The table gives calculated minimum direct gaps for 13 crystals that contain nitrogen. The calculations were done in Quantum ESPRESSO 7.5 at the WC level. For the crystal structures we relied on a previous relaxation done with PBE. Unlike the other columns, the mean atomic mass is taken from the formula and not from the calculations.

\begin{tabular}{lrrr}
\hline
crystal & structure & minimum direct gap (eV) & mean atomic mass (u) \\
\hline
GaN & zinc blende & 1.4 & 41.87 \\
Ga2InBN4 & Pm & 1.1 & 40.14 \\
Si3N4 & I-43d & 4.1 & 20.04 \\
Ga3AlN4 & Pm-3m & 0.9 & 36.52 \\
Sc2Al3BN6 & P3m1 & 2.2 & 22.14 \\
ZrSi5N8 & I-4 & 3.2 & 24.55 \\
Zn2SiGeN4 & P2\_1 & 2.4 & 35.94 \\
AlGa2N3 & P-3m1 & 2.3 & 34.74 \\
GaInN2 & Pmc2\_1 & 0.3 & 53.14 \\
Si4GeSnN8 & R3m & 2.1 & 29.70 \\
AlGa5N6 & P31m & 2.0 & 38.30 \\
ScAlN2 & P3m1 & 3.1 & 24.99 \\
GaN & wurtzite & 1.6 & 41.87 \\
\hline
\end{tabular}

Si3N4 comes out with the largest minimum direct gap in the table, 4.1 eV, while GaInN2 has the smallest, 0.3 eV. Crystals with a higher mean atomic mass mostly have a smaller minimum direct gap.

One case that goes against this is GaN (wurtzite) compared with Ga3AlN4. With a mean atomic mass of 41.87 u against 36.52 u, GaN (wurtzite) has the higher mean atomic mass, but its minimum direct gap of 1.6 eV is larger than the 0.9 eV of Ga3AlN4. Zn2SiGeN4 compared with Sc2Al3BN6 does not follow the tendency either. With 35.94 u against 22.14 u, Zn2SiGeN4 has the higher mean atomic mass, yet Zn2SiGeN4 has a minimum direct gap of 2.4 eV, which is larger than the 2.2 eV we got for Sc2Al3BN6. On average, the minimum direct gap is 1.4 eV for the 7 crystals that contain gallium and 2.9 eV for the rest.